The table lists 9 point defects in crystals that contain bismuth. For each, it gives the change in volume per atom and density of states near the Fermi level. All values were calculated with PBEsol in Quantum ESPRESSO 7.5.

| crystal | crystal structure | defect | change in volume (%) | DOS within 0.4 eV of the Fermi level (states/eV per atom) |
|---|---|---|---|---|
| La5Bi3 | P6_3/mcm | 16.7% Sn | −0.2 | 1.053 |
| PtBi2 | P31m | 16.7% Pb | 0.0 | 0.418 |
| Mg3Bi | Cu3Au type | 25% Cd | −2.6 | 0.414 |
| SrHfNi2Bi2 | R3m | 25% Al | 7.9 | 0.381 |
| BiSb3 | R3m | Sn-doped, cell of 28 atoms | 0.0 | 0.251 |
| AlGaBi2 | P3m1 | 25% Si, +2% biaxial strain in the (0001) plane | −0.8 | 0.208 |
| InBi | zinc blende | Pb-doped, cell of 32 atoms | 1.1 | 0.174 |
| AlGa2Bi3 | P3m1 | Mg-doped, cell of 24 atoms | 0.6 | 0.174 |
| GaIn2BiP2 | P3m1 | Ge-doped, cell of 24 atoms | −2.9 | 0.109 |

The top value of the density of states near the Fermi level belongs to La5Bi3 with 16.7% Sn: 1.053 states/eV per atom. The bottom value belongs to Ge-doped GaIn2BiP2: 0.109 states/eV per atom. Sort the crystals by change in volume per atom. The density of states near the Fermi level then shows no clear order. Split the table into two groups. The 3 crystals that contain gallium have a mean density of states near the Fermi level of 0.164 states/eV per atom. The rest average 0.449 states/eV per atom.